Calculated band gaps of crystals that contain oxygen

Listed here are band gaps for 12 crystals that contain oxygen. They were obtained from calculations with GPAW at the LDA level. The calculations were performed on structures previously relaxed with PBEsol. Mean atomic masses in the table are derived from the formulae, not from the calculations.

```
crystal            mean atomic mass (u)  band gap (eV)
AlRuSb2O6 (C2/m)                     47            0.0
Ba2TaVO6 (P4/mmm)                    60            0.0
HfGeO3 (P4mm)                        60            1.4
Ba2TiPbO6 (Fm-3m)                    63            1.5
MgZnO2 (R3m)                         30            1.6
MgGaInO4 (Imma)                      39            2.2
CaZnO2 (Pmmn)                        34            2.4
Mg2Al3GaO8 (Cm)                      23            3.4
K3NaTe2O6 (P-3)                      41            3.4
LaGaO3 (R-3c)                        51            3.6
MgZnAl4O8 (F-43m)                    23            4.4
ZrSi2O6 (C2)                         27            5.0
```

In general, the band gap is smaller where the mean atomic mass is higher. The relation is a tendency, not a rule. The tendency does not hold for LaGaO3 compared with MgZnO2. With a higher mean atomic mass (51 u, against 30 u for MgZnO2), LaGaO3 has a larger band gap, 3.6 eV against 1.6 eV. Another case: with mean atomic mass values of 63 u for Ba2TiPbO6 and 47 u for AlRuSb2O6, Ba2TiPbO6 has the higher mean atomic mass, while its band gap of 1.5 eV is larger than the value of 0.0 eV found for AlRuSb2O6. As usual for LDA, the calculated band gaps are expected to be smaller than measured values.